We calculated the substitution energy and distance to the site's neighbours of 11 point defects in crystals that contain arsenic with PBE in VASP. The results are collected in the table below.

```
crystal	crystal structure	defect	substitution energy (eV)	mean distance to neighbours (Å)
AlGa2As3	C222	Sb-doped, cell of 24 atoms	0.722	2.625
Li3As	P6/mmm	Hg-doped, cell of 32 atoms	1.111	2.731
GaAlAs2	R3m	Zn-doped, cell of 28 atoms	0.838	2.475
Al7As4P3	C2	Zn-doped, cell of 28 atoms	1.408	2.437
AlGa5As6	P3m1	Pb-doped, cell of 36 atoms	1.442	2.762
PdAs2	Pa-3	Sn-doped, cell of 24 atoms	0.394	2.639
GaInSbAs	R3m	Hg-doped, cell of 28 atoms	0.968	2.716
GaIn2As2P	P3m1	Hg-doped, cell of 24 atoms	1.416	2.650
Mg2CdAsP	P3m1	In-doped, cell of 30 atoms	0.553	2.692
SnAs	rock salt	P-doped, cell of 32 atoms	0.144	2.842
Ga3SbAs2	P3m1	Si-doped, cell of 36 atoms	0.471	2.409
```

The distance to the site's neighbours does not follow the substitution energy in any clear way for these crystals. Among these crystals, the substitution energy ranges from 0.144 eV for P-doped SnAs to 1.442 eV for Pb-doped AlGa5As6.

Two conventions apply to the defect energies: the defects are neutral, and atoms are exchanged with the pure elements.